Crystals of space group Cmmm compared by formation energies

The table below lists the formation energies of 9 crystals of space group Cmmm, as calculated with PBEsol in Quantum ESPRESSO. The mean atomic mass given in the table is not a result of the calculations but follows directly from the formula.

| crystal | formation energy (eV/atom) | mean atomic mass (u) |
|---|---|---|
| InAg3 | 0.0706 | 110 |
| ZrTiNi8As4 | −0.5162 | 65 |
| Mg3CdH8 | −0.0886 | 16 |
| YNiPt4 | −0.6500 | 155 |
| Y2MgNiCu | −0.3072 | 65 |
| Al8Ni5Cu2Rh | −0.5976 | 46 |
| Mn2Co3Pt | 0.0755 | 80 |
| Co3PdSi8 | −0.5039 | 42 |
| Hf3TiO8 | −3.3741 | 59 |

Mn2Co3Pt stands at the upper end of the range, with a formation energy of 0.0755 eV/atom, and Hf3TiO8 at the lower end, with −3.3741 eV/atom. No clear relation between the formation energy and the mean atomic mass is evident in this table.